## Crystals of space group Pnma that contain germanium: formation energy and volume per atom

We calculated the formation energy and volume per atom for 11 crystals of space group Pnma that contain germanium with PBE in VASP, and the results are listed below. Unlike the other columns, the mean atomic mass is not calculated from the crystal structure but from the formula alone.

```
crystal    formation energy (eV/atom)  volume per atom (Å³)  mean atomic mass (u)
Pr3FeSiGe                       -0.51                  25.0                  96.5
Pr3CoGe2                        -0.64                  24.9                 104.5
Nd3NiGe2                        -0.73                  24.7                 106.1
SrNiGe                          -0.52                  22.9                  73.0
SmCrGe                          -0.38                  21.1                  91.7
HoNiGe                          -0.81                  17.6                  98.8
NdCo2Ge                         -0.30                  16.8                  83.7
ErCo2Ge                         -0.40                  15.5                  89.4
ScCoGe                          -0.72                  15.5                  58.8
FeMoGe                          -0.06                  13.6                  74.8
MnNi3Ge2                        -0.25                  12.7                  62.7
```

There is a tendency here: a larger volume per atom usually goes along with a higher mean atomic mass. Here is one case that does not fit: the volume per atom is 22.9 Å³ for SrNiGe and 15.5 Å³ for ErCo2Ge, while the mean atomic mass is 73.0 u for SrNiGe and 89.4 u for ErCo2Ge, so SrNiGe has the lower mean atomic mass of the two.